**Crystals of space group P6_3mc and their calculated density, band gap and lattice parameter a**

For 7 crystals of space group P6_3mc, the density, band gap and lattice parameter a were obtained from revPBE calculations in GPAW and are collected in the following table. The mean atomic mass is included for reference and is derived from the chemical formula rather than from the calculations.

<table>
<tr><th>crystal</th><th>density (g/cm³)</th><th>band gap (eV)</th><th>mean atomic mass (u)</th><th>a (Å)</th></tr>
<tr><td>ScGaAu</td><td>9.03</td><td>0.000</td><td>104</td><td>4.4750</td></tr>
<tr><td>HfC</td><td>9.82</td><td>0.840</td><td>95</td><td>3.6854</td></tr>
<tr><td>ScAlAu</td><td>7.83</td><td>0.000</td><td>90</td><td>4.4884</td></tr>
<tr><td>ScAuC</td><td>8.94</td><td>0.407</td><td>85</td><td>3.8135</td></tr>
<tr><td>Ga3As2P</td><td>4.59</td><td>0.427</td><td>65</td><td>4.0384</td></tr>
<tr><td>NaSnN</td><td>4.68</td><td>0.891</td><td>52</td><td>3.3824</td></tr>
<tr><td>SiC</td><td>3.12</td><td>2.224</td><td>20</td><td>3.1105</td></tr>
</table>

Crystals with a higher mean atomic mass tend to have a higher density as well. Contrary to this tendency, ScGaAu has a higher mean atomic mass than HfC (104 u against 95 u), while its density is lower (9.03 g/cm³ against 9.82 g/cm³). For ScGaAu, a higher mean atomic mass is found than for HfC, yet its density is lower. The reason is the volume per atom, which amounts to 19.113 Å³ for ScGaAu and 16.108 Å³ for HfC. Because the density is the ratio of mean atomic mass to volume per atom, the larger volume of ScGaAu accounts for the difference. The mean density amounts to 8.60 g/cm³ for the 3 crystals that contain gold and to 5.55 g/cm³ for the others.